# Calculated outward shift of the neighbours, maximum shift of a host atom and defect formation energy for point defects in crystals that contain lead

Here are 12 point defects in crystals that contain lead. The columns show outward shift of the neighbours, maximum shift of a host atom and defect formation energy. These are calculated values. The method is PBEsol, and the program is the unnamed code.

| crystal | crystal structure | defect | mean outward shift of neighbours (Å) | max. shift of a host atom (Å) | defect formation energy (eV) |
|---|---|---|---|---|---|
| SnPb5Te4S2 | Pm | S-on-Te antisite (site 1 of 4), cell of 24 atoms | -0.14 | 0.19 | -0.222 |
| CaMo2PbO8 | I-4 | Ca-on-Mo antisite (site 2 of 2), cell of 24 atoms | 0.45 | 0.60 | 4.475 |
| Pb3SeS2 | C2/m | Se-on-S antisite (site 3 of 3), cell of 36 atoms | 0.05 | 0.06 | 0.056 |
| Ge3SnPb2 | I-4m2 | Ge-on-Sn antisite, cell of 30 atoms | -0.15 | 0.15 | 0.171 |
| SnPbSe2 | R-3m | Se vacancy, cell of 27 atoms | -0.09 | 0.14 | 2.143 |
| Si5GeSnPb | Cm | Sn-on-Si antisite (site 3 of 3), cell of 32 atoms | 0.18 | 0.19 | 0.041 |
| Ti3PbO8 | Cmmm | Ti vacancy (site 1 of 2), cell of 23 atoms | 0.23 | 0.38 | 15.128 |
| HfTiPb2O6 | P4mm | O vacancy (next to 1 Ti), cell of 39 atoms | 0.35 | 0.35 | 5.033 |
| Pb4TeS3 | Amm2 | Pb-on-Te antisite, cell of 32 atoms | -0.01 | 0.06 | 2.385 |
| Pb8Te4Se3S | C2/m | S-on-Se antisite (site 1 of 2), cell of 32 atoms | -0.06 | 0.06 | 0.019 |
| MgPbTeSe | R3m | Te-on-Mg antisite, cell of 28 atoms | 0.18 | 0.60 | 2.985 |
| ScNbPb2O6 | Amm2 | O vacancy (next to 1 Nb), cell of 29 atoms | 0.31 | 0.66 | 5.107 |

There is a trend here. Where the defect formation energy is higher, the outward shift of the neighbours is mostly larger as well. Not every pair fits. The Ge-on-Sn antisite in Ge3SnPb2 has the higher defect formation energy, 0.171 eV compared with 0.019 eV for the S-on-Se antisite in Pb8Te4Se3S. Its outward shift of the neighbours, -0.15 Å, is smaller than the -0.06 Å of the S-on-Se antisite in Pb8Te4Se3S. A further exception follows. For the Se vacancy in SnPbSe2, the defect formation energy is 2.143 eV. For the Sn-on-Si antisite in Si5GeSnPb, it is 0.041 eV. So the Se vacancy in SnPbSe2 has the higher defect formation energy. But the outward shift of the neighbours of the Se vacancy in SnPbSe2 is smaller, at -0.09 Å against 0.18 Å for the Sn-on-Si antisite in Si5GeSnPb. Split the table into two groups. The 4 crystals that contain oxygen have a mean defect formation energy of 7.436 eV. The rest average 0.947 eV. The top value of the defect formation energy belongs to the Ti vacancy in Ti3PbO8: 15.128 eV. The bottom value belongs to the S-on-Te antisite in SnPb5Te4S2: -0.222 eV. The defects are neutral. Their energies refer to atoms exchanged with the pure elements.